Here you will find 8 crystals that contain carbon, each with its mean nearest-neighbour distance and density. None of these values are measured. They come from MACE-MPA-0 calculations run in MACE.

| crystal | structure | mean nearest-neighbour distance (Å) | density (g/cm³) |
|---|---|---|---|
| Ti2C | R-3m | 2.1098 | 4.532 |
| Na3MnPCO7 | P2_1/m | 1.7072 | 2.837 |
| Cr4CN3 | Cmmm | 1.9670 | 6.610 |
| Si2CN4 | P2_1/m | 1.5852 | 3.208 |
| SiPbC2 | R3m | 1.9957 | 7.442 |
| Ta4Nb4SiCN4 | C222 | 2.1552 | 10.876 |
| MoSi7C8 | R3m | 1.8997 | 3.738 |
| Zr4Al2CO | P-31m | 2.4545 | 5.505 |

Across the table, a higher density tends to go with a larger mean nearest-neighbour distance. Compare Cr4CN3 with Ti2C. Although Cr4CN3 has the higher density (6.610 g/cm³, against 4.532 g/cm³), its mean nearest-neighbour distance of 1.9670 Å is smaller than the 2.1098 Å of Ti2C.